**The maximum atomic spin moment and degree of spin polarisation near the Fermi level of crystals that contain nickel**

For 9 crystals that contain nickel, we calculated the maximum atomic spin moment and degree of spin polarisation near the Fermi level with r2SCAN, using Quantum ESPRESSO, and gathered the results in the table. These calculations start from structures that had already been relaxed with another method, PBEsol. The mean atomic mass is simply worked out from the formula, not calculated like the other properties.

```
crystal            mean atomic mass (u)  max. spin moment of an atom (μB)  degree of spin polarisation (%)
CoNi3B2 (Fmm2)                       43                             1.367                             15.4
NiPt (P4/mmm)                       127                             0.881                             64.9
AlNi6Cu (P4/mmm)                     55                             0.574                             54.5
Mn3NiP (P4/mmm)                      51                             3.910                             34.4
MnFeNiPt (P4mm)                      91                             3.837                             50.1
MnNi2Si (Heusler)                    50                             3.704                             19.7
MnFeNi6 (P4/mmm)                     58                             3.677                             45.1
NbCoNiIr (Pmmm)                     101                             1.164                             42.3
MnCoNiPt (Pmmm)                      92                             3.711                             34.7
```

- Look down the table and a trend appears: crystals whose degree of spin polarisation near the Fermi level is higher usually have a mean atomic mass that is higher.
- AlNi6Cu and NbCoNiIr go against this trend. AlNi6Cu has the higher degree of spin polarisation near the Fermi level (54.5 % against 42.3 %), yet its mean atomic mass is lower, at 55 u against 101 u.
- Take Mn3NiP and MnCoNiPt. Their degrees of spin polarisation near the Fermi level are almost equal, at 34.4 % and 34.7 %, while their mean atomic masses, at 51 u and 92 u, are clearly different.